Listed below are the densities of states near the Fermi level of 18 crystals that contain silicon, as calculated with SCAN using GPAW 26.7.0. The crystal structures were relaxed beforehand with PBEsol. The mean atomic mass depends only on the chemical formula and is therefore not a result of the calculations.

\begin{tabular}{lrr}
\hline
crystal & mean atomic mass (u) & DOS within 0.2 eV of the Fermi level (states/eV per atom) \\
\hline
Ta2Si3Ge (Amm2) & 86.5 & 0.269 \\
LaIrSi3 (I4mm) & 83.1 & 0.299 \\
BaSi (Cmcm) & 82.7 & 0.249 \\
Ti3Co3SiGe2 (P-6) & 54.9 & 0.678 \\
CoNiSiGe (Pmc2\_1) & 54.6 & 0.322 \\
MoSi2 (I4/mmm) & 50.7 & 0.064 \\
ScVSiGe (Pmc2\_1) & 49.2 & 0.350 \\
Ni4Si3Ge (R3) & 49.0 & 0.325 \\
CoPd2Si6 (Immm) & 48.9 & 0.168 \\
GaSi (I-4m2) & 48.9 & 0.401 \\
KLaSi4 (Pmmm) & 48.4 & 0.305 \\
Ti3PdSi4 (Pm) & 45.3 & 0.597 \\
CoSi (NiAs type) & 43.5 & 0.475 \\
NbSi3Ge2C2 (Amm2) & 43.3 & 0.293 \\
Si4GeC3 (Cm) & 27.6 & 0.130 \\
Si5C (Imm2) & 25.4 & 0.053 \\
SiC (P3m1) & 20.0 & 0.293 \\
SiC (rock salt) & 20.0 & 0.113 \\
\hline
\end{tabular}

The highest density of states near the Fermi level in the table is found for Ti3Co3SiGe2, at 0.678 states/eV per atom, and the lowest for Si5C, at 0.053 states/eV per atom. The density of states near the Fermi level does not follow the mean atomic mass in any clear way for these crystals. Although the mean atomic masses of Ti3Co3SiGe2 and CoNiSiGe are almost equal, at 54.9 u and 54.6 u, their densities of states near the Fermi level are clearly different, at 0.678 states/eV per atom and 0.322 states/eV per atom.